The formation energy and density of states near the Fermi level of crystals of space group C2/m

Calculations with PBEsol in VASP provided the formation energy and density of states near the Fermi level of 9 crystals of space group C2/m, which are listed in the table below. The mean atomic mass requires no calculation, since it is determined by the formula alone.

| crystal | mean atomic mass (u) | formation energy (eV/atom) | DOS within 0.2 eV of the Fermi level (states/eV per atom) |
|---|---|---|---|
| AgIrRu2 | 125.6 | 0.392 | 1.329 |
| Ag2Pt3 | 160.2 | 0.050 | 0.843 |
| Fe2Co4Ni | 58.0 | 0.033 | 1.011 |
| FeNi3 | 58.0 | -0.027 | 1.179 |
| Al4Ag3 | 61.6 | -0.075 | 0.304 |
| Ta2WMo2 | 147.5 | -0.104 | 0.497 |
| ZrNbRe2 | 139.1 | -0.109 | 0.555 |
| PtSnTe4 | 137.4 | -0.254 | 0.440 |
| TiNb4CN4 | 48.8 | -1.264 | 0.412 |

The table shows a tendency for the density of states near the Fermi level to be higher in crystals whose formation energy is higher. The trend does not hold for Ag2Pt3 and FeNi3. Although the formation energy of Ag2Pt3 is higher, at 0.050 eV/atom compared with -0.027 eV/atom, its density of states near the Fermi level is lower: 0.843 states/eV per atom against 1.179 states/eV per atom. With 0.392 eV/atom, the formation energy of AgIrRu2 is the highest in the table. That of TiNb4CN4, -1.264 eV/atom, is the lowest. The mean formation energy is 0.122 eV/atom among the 3 crystals that contain silver and -0.287 eV/atom among the others.